# Calculated electron affinity and mean nearest-neighbour distance for films with (001) faces

Calculations with vdW-DF-C09, performed in SIESTA 5.4.2, provide the electron affinity and mean nearest-neighbour distance of the 7 films with (001) faces tabulated below.

| crystal | crystal structure | film | electron affinity (eV) | mean nearest-neighbour distance (Å) |
|---|---|---|---|---|
| Cs2RbBr3(001) | – | 10 Å, Cs at the surface | 0.4 | 3.41 |
| CsCl(001) | rock salt | 13.8 Å | 0.5 | 3.38 |
| RbBr(001) | – | 10 Å, Rb at the surface | 0.9 | 3.38 |
| RbK2Br3(001) | – | 10 Å, K at the surface | 1.2 | 3.31 |
| NaClO3(001) | P2_1/m | 6.2 Å | 1.7 | 1.73 |
| LiBeAs(001) | P4/nmm | 12.1 Å | 1.9 | 2.45 |
| RbAg2Br3(001) | – | 10 Å, Ag at the surface | 5.1 | 2.97 |

The data suggest an inverse link between mean nearest-neighbour distance and electron affinity, in the sense that a smaller electron affinity is mostly found together with a larger mean nearest-neighbour distance. The trend does not hold for all pairs. The mean nearest-neighbour distance of RbAg2Br3(001) is larger than that of NaClO3(001) (2.97 Å against 1.73 Å), but its electron affinity is larger (5.1 eV against 1.7 eV). The largest electron affinity in the table belongs to RbAg2Br3(001) (5.1 eV), whereas the smallest electron affinity is found for Cs2RbBr3(001) (0.4 eV).